The table below lists the Young's modulus, maximum zone-centre phonon frequency without LO shift and mean nearest-neighbour distance of 12 crystals of space group Pmn2_1 that contain boron, all calculated with PET-OMat-S in UPET.

| crystal | Young's modulus (GPa) | max. phonon at Γ, no LO shift (cm⁻¹) | mean nearest-neighbour distance (Å) |
|---|---|---|---|
| CoPdB2 | 220.09 | 683.62 | 1.9907 |
| CoNiB2 | 318.66 | 722.77 | 1.9650 |
| TiFeB2 | 399.24 | 802.65 | 2.0005 |
| FeCoB2 | 358.68 | 731.12 | 1.9639 |
| NdCoB2 | 124.03 | 1030.70 | 2.0715 |
| CrFeBAs | 130.58 | 644.90 | 2.1152 |
| HgGeB2C | 95.74 | 989.81 | 1.9529 |
| MnCoB2 | 378.50 | 728.32 | 1.9749 |
| NiPdB2 | 149.83 | 758.98 | 1.9741 |
| InBAsP | 125.77 | 655.11 | 2.1414 |
| CdGeB2C | 112.26 | 1125.34 | 1.9511 |
| CaMgB8 | 285.63 | 1090.92 | 1.8703 |

Of all the crystals listed, InBAsP has the largest mean nearest-neighbour distance and CaMgB8 the smallest mean nearest-neighbour distance: 2.1414 Å and 1.8703 Å, respectively. Going up in maximum zone-centre phonon frequency without LO shift, the mean nearest-neighbour distance mostly goes down: a higher maximum zone-centre phonon frequency without LO shift tends to come with a smaller mean nearest-neighbour distance. It doesn't hold for NdCoB2 and CoNiB2. With 1030.70 cm⁻¹ against 722.77 cm⁻¹, NdCoB2 has the higher maximum zone-centre phonon frequency without LO shift of the two, yet its mean nearest-neighbour distance (2.0715 Å) is larger than that of CoNiB2 (1.9650 Å).